For 12 crystals that contain carbon I calculated the minimum direct gaps with G0W0@PBEsol, using VASP, and collected the results below. These runs start from structures that PBEsol had already relaxed. Mean atomic mass is listed for reference. It follows from the formula.

```
crystal            minimum direct gap (eV)  mean atomic mass (u)
Ge3C5 (P-43m)                        2.280                  34.7
ZrC (zinc blende)                    0.538                  51.6
TiSiC2 (P-4m2)                       1.106                  25.0
Si2CO6 (C2)                          9.338                  18.2
SiC (Pnnm)                           2.496                  20.0
NaCNO (R3m)                          7.836                  16.3
BC2N (P222_1)                        3.527                  12.2
AgCNO (R3m)                          3.501                  37.5
SiC (P3m1)                           3.808                  20.0
Al4C3 (R-3m)                         2.849                  20.6
TiC (zinc blende)                    0.914                  29.9
TiSiC2 (R3m)                         1.951                  25.0
```

Mean atomic mass and minimum direct gap tend to move in opposite directions here. The crystals with a higher mean atomic mass mostly show a smaller minimum direct gap. This does not hold for AgCNO and TiSiC2 (P-4m2), though: the mean atomic mass of AgCNO is higher (37.5 u compared with 25.0 u), yet its minimum direct gap is larger than that of TiSiC2 (P-4m2) (3.501 eV compared with 1.106 eV).

Si2CO6 and BC2N are another exception: Si2CO6 has the higher mean atomic mass (18.2 u against 12.2 u), yet its minimum direct gap is larger (9.338 eV against 3.527 eV). Si2CO6 has the largest minimum direct gap in the table at 9.338 eV, and ZrC the smallest at 0.538 eV. Mean minimum direct gap: 6.892 eV for the 3 crystals that contain oxygen, 2.163 eV for all others.